The table below gives bulk modulus, density, elastic constant C13 and Young's modulus for 8 crystals that contain nitrogen, all calculated with SevenNet-0 using SevenNet.

```
crystal   structure  bulk modulus (GPa)  density (g/cm³)  C13 (GPa)  Young's modulus (GPa)
CsKBrNO8      I-4m2               17.83            3.030         10                   16.8
ZrWN           P3m1              203.42           11.375        157                  184.1
TiMo2N     P6_3/mmc              239.53            8.020        185                  116.2
Ti4Ru2CN      P-3m1              252.83            6.774        211                  170.2
Ta4NbVN6        P-6              286.83           11.586        229                  191.2
WN          WC type              391.27           15.797        234                  265.6
VCr2N3        P-6m2              358.22            6.436        235                  283.7
HfMoN2        P-3m1              291.06           11.553        250                  200.7
```

Crystals with a higher Young's modulus mostly have a higher bulk modulus as well, though not in every case. ZrWN does not fit the trend. Compared with TiMo2N, its Young's modulus is higher (184.1 GPa against 116.2 GPa), while its bulk modulus is lower (203.42 GPa against 239.53 GPa). Of all entries, VCr2N3 has the highest Young's modulus, at 283.7 GPa, and CsKBrNO8 has the lowest, at 16.8 GPa.

Keep in mind that some of these crystals exist only on paper. Whether all of them can be made is not something these calculations show.